## Films with (100) faces: calculated surface energy and mean nearest-neighbour distance

The following table reports calculated surface energy and mean nearest-neighbour distance for 14 films with (100) faces, obtained with SevenNet-0 in SevenNet 0.13.0.

```
crystal            crystal structure    film  surface energy (J/m²)  mean nearest-neighbour distance (Å)
NbW2(100)                       Fmmm   6.4 Å                  3.662                                 2.63
Al5As2N3(100)                  I-4m2   3.5 Å                  0.547                                 2.01
Li2ScInO4(100)                 I-4m2   6.4 Å                  0.719                                 2.10
MnFe5(100)                      C2/m  10.2 Å                  1.713                                 2.40
Sc3Al2N5(100)                   C2/m  17.6 Å                  2.343                                 2.06
Nb2CN(100)                      Imm2   7.4 Å                  1.979                                 2.15
GaIn2P3(100)                   I-4m2   8.2 Å                  0.552                                 2.46
CrP(100)                        Pnma  10.6 Å                  1.955                                 2.29
LaMnAs(100)                   P4/nmm   4.0 Å                  0.818                                 2.66
Sr2ZnCu2S2O2(100)             I4/mmm   7.9 Å                  0.609                                 2.25
ZrGa3(100)                    I4/mmm   7.7 Å                  1.194                                 2.78
AlIn2SbP2(100)                  I4mm   7.4 Å                  0.285                                 2.52
SiO2(100)                     rutile  10.5 Å                  1.057                                 1.75
MgZn3S4(100)                  Pmn2_1   7.7 Å                  0.460                                 2.32
```

We find no evident connection between the surface energy and the mean nearest-neighbour distance for this set of crystals. With a surface energy of 3.662 J/m², NbW2(100) stands at the upper end of the range, while AlIn2SbP2(100), at 0.285 J/m², marks the lower end.